I calculated the refractive index and effective electron mass of 6 crystals that contain aluminium with AM05, using VASP, and the table lists the results. Before these calculations I relaxed the crystal structures with a different method, r2SCAN. The column of mean atomic mass needs no calculation, since the formula fixes it.

| crystal | structure | mean atomic mass (u) | long-wavelength refractive index | electron mass (mₑ) |
|---|---|---|---|---|
| AlCdNO | Pmc2_1 | 42.35 | 2.28 | 0.2 |
| ScAlSb2O6 | R3m | 41.15 | 2.21 | 0.5 |
| La2YAl3O9 | P-3m1 | 39.44 | 2.19 | 0.5 |
| CaAlNO | Pmc2_1 | 24.27 | 2.06 | 0.4 |
| ScAlO3 | R3c | 23.99 | 2.06 | 2.6 |
| BeAl2SiN4 | I-42m | 18.39 | 2.14 | 0.4 |

Where one crystal has a higher mean atomic mass than another, its refractive index is usually higher too. Compare CaAlNO and BeAl2SiN4. Although the mean atomic mass of CaAlNO (24.27 u) is higher than that of BeAl2SiN4 (18.39 u), the refractive index of CaAlNO (2.06) is lower than that of BeAl2SiN4 (2.14).

These calculations say nothing about whether each crystal can be made. Some of them exist only on paper.